Calculated formation energy and Young's modulus of crystals that contain aluminium

Calculated formation energy and Young's modulus (method MACE-MPA-0+D3(BJ), code MACE) are tabulated for 9 crystals that contain aluminium. The mean atomic mass is not a result of the calculations. It follows from the formula.

| crystal | structure | formation energy (eV/atom) | mean atomic mass (u) | Young's modulus (GPa) |
|---|---|---|---|---|
| AlIn7N8 | Cm | −0.22 | 58.9 | 148 |
| Al2InSbAs2 | Imm2 | −0.22 | 73.4 | 67 |
| Al3Ga3P5N | Cm | −0.46 | 38.2 | 102 |
| Al4Ga2In2Te3Se5 | Pm | −0.48 | 78.4 | 37 |
| Al4In4Te2Se3S3 | P3m1 | −0.51 | 72.2 | 41 |
| Al2GaIn9Se12 | P31m | −0.53 | 87.7 | 40 |
| ScAlN2 | Pmn2_1 | −1.64 | 25.0 | 186 |
| Al3InO6 | Pc | −2.80 | 29.2 | 296 |
| LaAlSi2O7 | C2 | −3.23 | 30.4 | 184 |

The highest Young's modulus belongs to Al3InO6 and the lowest Young's modulus to Al4Ga2In2Te3Se5. Where the Young's modulus is higher, the mean atomic mass is usually lower. AlIn7N8 and Al3Ga3P5N do not follow this: AlIn7N8 has the higher Young's modulus (148 GPa against 102 GPa), but its mean atomic mass is higher (58.9 u against 38.2 u).